Listed here are 10 crystals of space group P-6m2 together with their phonon-limited resistivity at 300 K, c-axis product of resistivity and mean free path and mean nearest-neighbour distance. The calculations used r2SCAN as implemented in the unnamed plane-wave code.

| crystal | resistivity from phonons at 300 K (μΩ cm) | c-axis product of resistivity and mean free path (×10⁻¹⁶ Ω m²) | mean nearest-neighbour distance (Å) |
|---|---|---|---|
| SrCdSi | 73 | 42.6 | 2.89 |
| SrAlSi | 55 | 28.5 | 2.78 |
| LaAlSi | 36 | 50.0 | 2.74 |
| PtRu5 | 11 | 8.1 | 2.62 |
| Cu2SnSb | 10 | 11.7 | 2.62 |
| CuRu3 | 10 | 9.6 | 2.61 |
| ZrHfN2 | 20 | 6.9 | 2.27 |
| ZrWC2 | 26 | 16.7 | 2.22 |
| NbVN2 | 22 | 19.1 | 2.12 |
| Ti2CN | 20 | 7.5 | 2.04 |

Crystals with a larger c-axis product of resistivity and mean free path mostly have a higher phonon-limited resistivity at 300 K as well. The trend does not hold for Cu2SnSb and ZrHfN2. Although the c-axis product of resistivity and mean free path of Cu2SnSb is larger (11.7 ×10⁻¹⁶ Ω m² versus 6.9 ×10⁻¹⁶ Ω m²), its phonon-limited resistivity at 300 K is lower (10 μΩ cm versus 20 μΩ cm). A mean phonon-limited resistivity at 300 K of 55 μΩ cm holds for the 3 crystals that contain silicon, against 17 μΩ cm for the rest.